Volumes per atom for a set of crystals that contain titanium

For 7 crystals that contain titanium, the volumes per atom were calculated with PBE, using VASP, and are given in the following table. Mean atomic masses are included for reference. They are fixed by the formula and are not calculated quantities.

| crystal | structure | volume per atom (Å³) | mean atomic mass (u) |
|---|---|---|---|
| TiSb3 | Fm-3m | 24.1 | 103.3 |
| TiSi2 | Cmcm | 14.4 | 34.7 |
| Zr3TiN4 | Pm-3m | 11.6 | 47.2 |
| TiH6 | Fm-3m | 5.5 | 7.7 |
| Mg3TiN3 | P6/mmm | 14.0 | 23.3 |
| TiTa3Ge8 | C222 | 16.4 | 97.6 |
| SrTi2O4 | P6/mmm | 17.9 | 35.3 |

The volume per atom and the mean atomic mass tend to rise together across the table. The tendency does not hold for TiSi2 and Zr3TiN4. With a volume per atom of 14.4 Å³, TiSi2 exceeds Zr3TiN4 (11.6 Å³), but the mean atomic mass of TiSi2, 34.7 u, is lower than that of Zr3TiN4, 47.2 u. Of all crystals listed, TiSb3 has the largest volume per atom (24.1 Å³) and TiH6 the smallest (5.5 Å³).